Here we look at 6 crystals that contain oxygen. For each one, the table gives the Poisson's ratio, band gap and elastic constant C44, calculated with PBEsol using VASP 6.6.1.

```
crystal,structure,Poisson's ratio,band gap (eV),C44 (GPa)
InPO4,P3_121,0.269,3.149,10.41
K2BrClO6,R3m,0.230,4.338,13.35
MgZnO2,P-6m2,0.339,1.161,84.12
Zn4SiGeO8,P3m1,0.397,1.878,45.58
Ce2TiO6,P-3m1,0.321,1.089,116.44
BaSrZr2O6,P4/mmm,0.256,3.194,77.52
```

Of all the crystals in the table, Zn4SiGeO8 has the highest Poisson's ratio, 0.397, and K2BrClO6 has the lowest, 0.230. The band gap and the Poisson's ratio tend to move in opposite directions: where the band gap is larger, the Poisson's ratio is mostly lower. Here is one case that does not fit: the band gap is 1.878 eV for Zn4SiGeO8 and 1.089 eV for Ce2TiO6, while the Poisson's ratio is 0.397 for Zn4SiGeO8 and 0.321 for Ce2TiO6, so Zn4SiGeO8 has the higher Poisson's ratio of the two.

Band gaps from PBEsol tend to come out smaller than measured values. Calculations of this kind say nothing about whether each of these crystals can be made, and some of them exist only on paper.